Mean nearest-neighbour distance, minimum direct gap and formation energy of crystals of space group R-3m that contain chlorine

For 7 crystals of space group R-3m that contain chlorine, we calculated the mean nearest-neighbour distance, minimum direct gap and formation energy with WC as implemented in SIESTA.

```
crystal,mean nearest-neighbour distance (Å),minimum direct gap (eV),formation energy (eV/atom)
In2BrCl,3.168,1.0,-0.8377
K4NaCl5,3.055,5.1,-2.1157
Cs2LiLuCl6,2.769,5.1,-2.3085
K2LiLuCl6,2.721,5.0,-2.1980
K2BrCl,3.186,4.7,-2.0826
Rb2LiLuCl6,2.740,5.1,-2.2443
Tl2BrCl,3.201,2.0,-1.0373
```

There is a tendency for the formation energy to be lower where the minimum direct gap is larger. The tendency does not hold for K4NaCl5 and K2LiLuCl6. Although K4NaCl5 has a larger minimum direct gap, 5.1 eV compared with 5.0 eV, its formation energy of -2.1157 eV/atom is higher than the -2.1980 eV/atom of K2LiLuCl6. The mean minimum direct gap is 2.6 eV among the 3 crystals that contain bromine and 5.1 eV among the others.